I've put the band gaps of 8 crystals of space group Pm into the table below. The figures come from PBEsol+D3(BJ) calculations run in GPAW. These calculations start from structures relaxed earlier with PBE+D3(BJ). The mean atomic mass isn't a calculated result, of course: it follows directly from the formula.

| crystal | band gap (eV) | mean atomic mass (u) |
|---|---|---|
| Bi2SbAsTe5Se | 0.00 | 133 |
| Bi3Sb4AsTe6Se6 | 0.25 | 121 |
| In4Se3S | 0.29 | 91 |
| ZnSnO2 | 0.27 | 54 |
| AlB7Sb2N6 | 0.00 | 27 |
| Ga4Se3S | 0.85 | 68 |
| CuSnO2 | 0.00 | 54 |
| Al4Se3S | 1.11 | 47 |

Going down the group in the series Al4Se3S 1.11 eV, Ga4Se3S 0.85 eV, In4Se3S 0.29 eV, the band gap falls at every step. Comparing mean atomic mass with band gap across these crystals, I find no recognisable pattern. Bear in mind that PBEsol+D3(BJ) generally gives band gaps smaller than those measured.